### Density of states near the Fermi level and volume per atom computed for crystals that contain nitrogen

Listed below are 9 crystals that contain nitrogen with their density of states near the Fermi level and volume per atom, as calculated with PBEsol in VASP.

```
crystal             DOS within 0.2 eV of the Fermi level (states/eV per atom)  volume per atom (Å³)
Hf4TaC2N3 (R-3m)                                                         0.28                  11.4
ZrHfTiN3 (P3m1)                                                          0.34                  10.8
ZrHfTi2N4 (Cm)                                                           0.39                  10.5
HfTiNb2N4 (P2/m)                                                         0.40                  10.4
CrMoCN (P3m1)                                                            0.48                   9.0
Zr3Hf3Al2N2 (Amm2)                                                       0.52                  16.7
TaW2N3 (I4/mmm)                                                          0.56                  10.5
Zr2NbN3 (P-6)                                                            0.63                  12.2
Mn6NiPtN2 (P4/mmm)                                                       1.23                  10.1
```

The highest density of states near the Fermi level was calculated for Mn6NiPtN2, at 1.23 states/eV per atom, and the lowest density of states near the Fermi level for Hf4TaC2N3, at 0.28 states/eV per atom. Between the volume per atom and the density of states near the Fermi level, the table revealed no consistent tendency. Divided into the 5 crystals that contain hafnium and the remaining ones, the table gave mean values of density of states near the Fermi level of 0.39 states/eV per atom and 0.72 states/eV per atom. Whether every one of these crystals can be made was not shown by these calculations. Some of them exist only on paper.